# Calculated surface energy, work function and density of states near the Fermi level for films with (100) faces that contain molybdenum

Calculated surface energy, work function and density of states near the Fermi level of 17 films with (100) faces that contain molybdenum are collected in the table. All values were obtained with PBE in VASP 6.6.1.

```
crystal          crystal structure    film  surface energy (J/m²)  work function (eV)  DOS within 0.2 eV of the Fermi level (states/eV per atom)
Ni4ReMo(100)                  C2/m  11.5 Å                   2.46                5.10                                                      0.996
WMoSi4(100)                 P4/nmm   4.8 Å                   2.59                4.84                                                      0.869
MoSiGe(100)                   I4mm   9.8 Å                   2.21                4.67                                                      0.567
W2MoSi6(100)                  Fmmm   4.6 Å                   2.20                4.56                                                      0.567
TiMoSi2Ge2(100)                 C2   4.2 Å                   1.23                4.54                                                      0.488
Ga5Mo2(100)                 P4/mbm  13.7 Å                   1.42                4.48                                                      0.568
WMoSi2Ge2(100)                C2/m  12.1 Å                   1.83                4.47                                                      0.606
Mo2AsP(100)                 Pmn2_1   9.9 Å                   1.69                4.37                                                      0.657
Al4RuMo(100)                  Cmmm   6.8 Å                   1.54                4.36                                                      0.767
Nb2W2Mo(100)                  C2/m   6.6 Å                   3.46                4.26                                                      1.255
NbMoSi4(100)                  Cmmm   4.6 Å                   1.93                4.23                                                      0.680
W5Mo2(100)                    Fmmm   7.9 Å                   3.77                4.21                                                      0.952
WMo4(100)                     C2/m   6.5 Å                   3.05                4.16                                                      1.072
W2Mo3(100)                    C2/m   6.5 Å                   3.15                4.13                                                      1.080
WMo(100)                      Cmmm   6.4 Å                   3.59                3.99                                                      1.257
TaMo(100)                     Cmmm   6.5 Å                   3.30                3.91                                                      1.774
Ti2Mo2CN(100)                 Imm2   4.2 Å                   1.97                3.78                                                      0.725
```

Where the surface energy is higher, the density of states near the Fermi level is usually higher too. Compared with Al4RuMo(100), MoSiGe(100) has a higher surface energy (2.21 J/m² against 1.54 J/m²) but a lower density of states near the Fermi level (0.567 states/eV per atom against 0.767 states/eV per atom), contrary to the trend.

The comparison of W2MoSi6(100) with Mo2AsP(100) gives another counterexample. Of the two, W2MoSi6(100) has the higher surface energy, 2.20 J/m² against 1.69 J/m². Its density of states near the Fermi level, however, is lower than that of Mo2AsP(100), 0.567 states/eV per atom against 0.657 states/eV per atom. The density of states near the Fermi level is highest for TaMo(100) (1.774 states/eV per atom) and lowest for TiMoSi2Ge2(100) (0.488 states/eV per atom). The 3 crystals that contain germanium have a mean density of states near the Fermi level of 0.554 states/eV per atom, compared with 0.944 states/eV per atom for the others.